We calculated the elastic constant C12, Debye temperature, volume per atom and elastic constant C33 of 13 crystals of three elements. The method was PET-OMAD-S, and the program was UPET.

```
crystal    structure  C12 (GPa)  elastic Debye temperature (K)  volume per atom (Å³)  C33 (GPa)
ZnCd4Te5         R3m       29.3                          168.5                32.983      72.28
In2BiAs        I-42d       34.6                          172.9                32.662      55.40
Cu2HgI4        P-42m       20.0                          128.0                32.219      27.42
Bi3Sb2Te5       R-3m       43.0                          131.9                31.069      40.85
Hg5SeS4        I-4m2       35.7                          150.8                25.994      64.66
GaBSb2         P-4m2       28.6                          296.9                22.724     113.11
HfMoSi         P-62m      118.2                          389.7                16.137     242.29
SrAgO2        P4/mmm      113.2                          366.7                14.504     119.26
AgPtRu3          R3m      195.4                          373.2                14.305     392.65
Al2NiCu       P4/mmm      127.7                          412.5                12.263     156.89
HfTa3C4       P4/mmm      255.5                          498.4                11.212     650.64
Sc4GaN5         R-3m      105.7                          738.9                10.781     401.26
NaCoO2          R-3m       95.7                          642.7                 9.299     213.36
```

The volume per atom ranges from 9.299 Å³ for NaCoO2 to 32.983 Å³ for ZnCd4Te5. The Debye temperature and the volume per atom tend to move in opposite ways. A higher Debye temperature usually comes with a smaller volume per atom. Cu2HgI4 and ZnCd4Te5 are a counterexample. With 168.5 K against 128.0 K, ZnCd4Te5 has the higher Debye temperature. But its volume per atom is larger: 32.983 Å³, against 32.219 Å³ for Cu2HgI4.